The table lists formation energy, band gap, effective hole mass and density for 10 crystals that contain indium, calculated with PBEsol in VASP.

| crystal | formation energy (eV/atom) | band gap (eV) | hole mass (mₑ) | density (g/cm³) |
|---|---|---|---|---|
| Al3In2Sb5 (Imm2) | −0.090 | 0.6 | 0.282 | 4.87 |
| ScGa3In2N6 (P3m1) | −0.540 | 0.7 | 0.479 | 5.95 |
| Al3InAg4Se8 (C2) | −0.519 | 0.7 | 0.272 | 5.26 |
| YSc4In2N7 (Cm) | −1.382 | 0.8 | 0.461 | 5.87 |
| ZnIn2Se4 (P-42m) | −0.558 | 0.9 | 0.253 | 5.46 |
| AlGaIn4P6 (Cm) | −0.280 | 1.0 | 0.175 | 4.35 |
| Ga3InN4 (P-43m) | −0.429 | 1.0 | 0.278 | 6.40 |
| In2Pb2O5 (Ima2) | −1.316 | 1.1 | 1.169 | 8.32 |
| AlIn2BN4 (I-4) | −0.553 | 1.4 | 1.066 | 6.04 |
| ScAl2In3N6 (C2) | −0.602 | 1.7 | 0.585 | 6.63 |

- The effective hole mass spans 0.175 mₑ (AlGaIn4P6) to 1.169 mₑ (In2Pb2O5).
- As a rule, though not without exceptions, a crystal with a higher density also has a larger effective hole mass.
- ZnIn2Se4 and Al3In2Sb5 run against this: ZnIn2Se4 has the higher density (5.46 g/cm³ against 4.87 g/cm³), yet its effective hole mass is smaller, 0.253 mₑ against 0.282 mₑ.
- With almost equal density, 5.95 g/cm³ for ScGa3In2N6 and 6.04 g/cm³ for AlIn2BN4, the two still differ clearly in effective hole mass, at 0.479 mₑ and 1.066 mₑ.